Formation energy, density and volume per atom for a set of crystals that contain ruthenium

We used UPET with PET-OMat-S to calculate the formation energy, density and volume per atom of 12 crystals that contain ruthenium. The table shows the values. Mean atomic masses are taken from the formulas, not from the calculations.

\begin{tabular}{lrrrrr}
\hline
crystal & structure & formation energy (eV/atom) & mean atomic mass (u) & density (g/cm³) & volume per atom (Å³) \\
\hline
Ni3Ru & Cu3Au type & 0.155 & 69 & 9.871 & 11.656 \\
NiRuSi & P-62m & -0.357 & 63 & 8.312 & 12.509 \\
Al3CoRu2 & Pmmm & -0.623 & 57 & 7.286 & 12.991 \\
CuRu & WC type & 0.318 & 82 & 10.462 & 13.064 \\
TiTaCo3Ru3 & P4mm & -0.195 & 89 & 11.151 & 13.194 \\
Al4RhRu3 & Im-3m & -0.761 & 64 & 7.886 & 13.531 \\
RhRu & R-3m & 0.062 & 102 & 12.178 & 13.906 \\
Co2PdRuSi8 & R3m & -0.351 & 46 & 5.344 & 14.243 \\
NbRu2Mo & P4mm & 0.055 & 98 & 10.293 & 15.769 \\
Ru3Ge2 & P-6m2 & 0.092 & 90 & 9.431 & 15.793 \\
Nb8Ru & I4/mmm & -0.107 & 94 & 8.776 & 17.751 \\
Mn3RuTe8 & R-3 & -0.215 & 107 & 8.214 & 21.677 \\
\hline
\end{tabular}

The formation energy and the density tend to rise together. For Ru3Ge2 and TiTaCo3Ru3 the order is not as expected. Ru3Ge2 has a higher formation energy (0.092 eV/atom against -0.195 eV/atom) and a lower density (9.431 g/cm³ against 11.151 g/cm³).

The density ranges from 5.344 g/cm³ for Co2PdRuSi8 to 12.178 g/cm³ for RhRu. NiRuSi and Co2PdRuSi8 have nearly the same formation energy, -0.357 eV/atom and -0.351 eV/atom. Their densities differ clearly, 8.312 g/cm³ against 5.344 g/cm³.